For 16 films with (111) faces, the work function and density of states near the Fermi level were calculated with PBEsol in VASP 6.6.1 and collected in the table below. Before these calculations, all structures had been relaxed using PBE.

| crystal | crystal structure | film | work function (eV) | DOS within 0.2 eV of the Fermi level (states/eV per atom) |
|---|---|---|---|---|
| Pt(111) | fcc | 11.5 Å | 5.83 | 2.08 |
| Ti2Ta9(111) | – | 10 Å, Ti at the surface | 3.42 | 1.43 |
| Fe3Pt(111) | Cu3Au type | 8.6 Å | 4.92 | 1.22 |
| Ta9Nb2(111) | – | 10 Å, Nb at the surface | 3.80 | 1.22 |
| NbZn3(111) | Cu3Au type | 4.5 Å | 4.29 | 0.89 |
| Nb2Ni3Ir3(111) | – | 9 Å, Ni at the surface | 4.74 | 0.79 |
| TiCo2Si3(111) | – | 12 Å, Ti at the surface | 3.02 | 0.79 |
| CoSi2(111) | fluorite | 6.2 Å | 5.18 | 0.59 |
| Zr2Al3Ir3(111) | – | 9 Å, Al at the surface | 4.01 | 0.54 |
| Ag3Au(111) | – | 7 Å, Ag at the surface | 4.82 | 0.50 |
| LuGa3(111) | Cu3Au type | 12.2 Å | 4.15 | 0.40 |
| Mg2AgAu(111) | – | 7 Å, Mg at the surface | 4.06 | 0.40 |
| ScBe3B2(111) | – | 11 Å, Sc at the surface | 3.83 | 0.38 |
| Cu3Pt(111) | Cu3Au type | 8.6 Å | 5.09 | 0.38 |
| Be2B(111) | – | 11 Å, Be at the surface | 4.60 | 0.32 |
| Ag(111) | fcc | 12.0 Å | 4.62 | 0.29 |

The work function and the density of states near the Fermi level showed no evident connection among these crystals. Divided into the 3 crystals that contain platinum and the remaining ones, the table gave mean values of work function of 5.28 eV and 4.20 eV. Pt(111) showed the largest work function in the table (5.83 eV), while the smallest work function, 3.02 eV, was found for TiCo2Si3(111).